Computed mean nearest-neighbour distance, density and density of states near the Fermi level for crystals that contain lanthanum

For 12 crystals that contain lanthanum, the mean nearest-neighbour distance, density and density of states near the Fermi level were calculated with LAK using VASP, and the results are collected in the table below.

```
crystal,structure,mean nearest-neighbour distance (Å),density (g/cm³),DOS within 0.2 eV of the Fermi level (states/eV per atom)
LaAl2,cubic Laves,3.07,4.649,0.567
LaB6,Pm-3m,1.87,4.669,0.126
KLaNb2O6,I-42m,2.17,5.719,0.298
La2ScTiO6,Fm-3m,2.16,5.887,0.490
LaGa2Ni,Cmmm,2.69,6.752,0.626
La2AlRuO6,Fm-3m,2.07,6.961,0.337
LaRu2Si2,I4/mmm,2.58,7.201,0.413
LaRu2P2,I4/mmm,2.53,7.276,0.526
LaPd3B,Pm-3m,2.42,8.676,0.815
LaPd5,P6/mmm,2.83,9.292,0.818
LaPt5,P6/mmm,2.81,15.808,0.664
LaIr5,P6/mmm,2.75,16.544,1.234
```

The mean nearest-neighbour distance ranges from 1.87 Å for LaB6 to 3.07 Å for LaAl2. As a general tendency, rather than a rule, the crystals with a higher density of states near the Fermi level are also those with a larger mean nearest-neighbour distance. The tendency does not hold for LaPd3B and LaAl2. The density of states near the Fermi level is 0.815 states/eV per atom for LaPd3B and 0.567 states/eV per atom for LaAl2, but the mean nearest-neighbour distance of LaPd3B, 2.42 Å, is smaller than the 3.07 Å of LaAl2.